For 7 tin-doped crystals, the table lists maximum gap near the Fermi level and maximum atomic spin moment. These are calculated values, obtained with LDA in CP2K. These calculations start from structures relaxed earlier with PBEsol.

| crystal | crystal structure | defect | max. gap near the Fermi level (eV) | max. spin moment of an atom (μB) |
|---|---|---|---|---|
| AlCuCl4 | P-42c | Sn-doped, cell of 24 atoms | 2.397 | 0.183 |
| Al3GaB2N6 | Cm | Sn-doped, cell of 36 atoms | 2.376 | 0.390 |
| K5CuSb2 | R-3m | Sn-doped, +1.2% biaxial strain in the (0001) plane, cell of 32 atoms | 0.401 | 0.494 |
| Sc2AlInO6 | R3 | Sn-doped, cell of 40 atoms | 2.541 | 0.516 |
| BN | – | Sn-doped, sheet, cell of 32 atoms | 3.551 | 0.527 |
| AlN | rock salt | Sn-doped, cell of 54 atoms | 3.282 | 0.533 |
| CsAlO2 | Fd-3m | Sn-doped, cell of 32 atoms | 2.731 | 0.595 |

The maximum atomic spin moment ranges from 0.183 μB for Sn-doped AlCuCl4 up to 0.595 μB for Sn-doped CsAlO2. If you compare two crystals, the one with the larger maximum gap near the Fermi level usually has the larger maximum atomic spin moment as well. Sn-doped AlCuCl4 has a larger maximum gap near the Fermi level than Sn-doped K5CuSb2 (2.397 eV against 0.401 eV), but its maximum atomic spin moment, 0.183 μB, is smaller than that of Sn-doped K5CuSb2, 0.494 μB.